The values in the table were obtained from PBE calculations in VASP 6.6.1 and cover the volume per atom and effective electron mass of 20 crystals of space group P3m1.

```
crystal        volume per atom (Å³)  electron mass (mₑ)
Y2Al3BN6                      12.31               0.251
Mg3Zn2CdTe6                   33.10               0.110
MgZn3Te4                      30.73               0.097
LuScO3                        12.02               1.038
Na2AuBr2Cl                    25.53               0.345
Si3SnO8                       19.81               0.755
Mg2Zn2Cd2Se5S                 26.12               0.131
MgZn3Te2S2                    25.48               0.130
ZnCd3SeS3                     25.48               0.107
La2YScO6                      14.54               1.355
Al4SbAs2P                     24.38               0.173
AlGa2P3                       20.85               0.389
LaYO3                         15.22               1.039
Ga3As2P                       22.77               0.038
Mg3ZnHg2Se6                   27.63               0.075
YAl5N6                        11.75               0.367
Zn6SeS5                       20.74               0.155
BeCd2SeS2                     23.14               0.142
Mg6TeSe2S3                    25.99               0.226
Zn6Se5S                       23.06               0.106
```

In this set, the volume per atom was largest for Mg3Zn2CdTe6, with 33.10 Å³, and smallest for YAl5N6, with 11.75 Å³. A larger effective electron mass tended to go with a smaller volume per atom in this set. Mg2Zn2Cd2Se5S did not follow this tendency. Its effective electron mass was larger than that of Ga3As2P (0.131 mₑ against 0.038 mₑ), yet its volume per atom was larger, at 26.12 Å³ against 22.77 Å³. Mg6TeSe2S3 and Zn6Se5S were a further exception: Mg6TeSe2S3 had the larger effective electron mass of the two (0.226 mₑ against 0.106 mₑ), yet its volume per atom was larger than that of Zn6Se5S (25.99 Å³ against 23.06 Å³). A mean volume per atom of 13.46 Å³ was found for the 4 crystals that contain yttrium, and one of 24.18 Å³ for all others.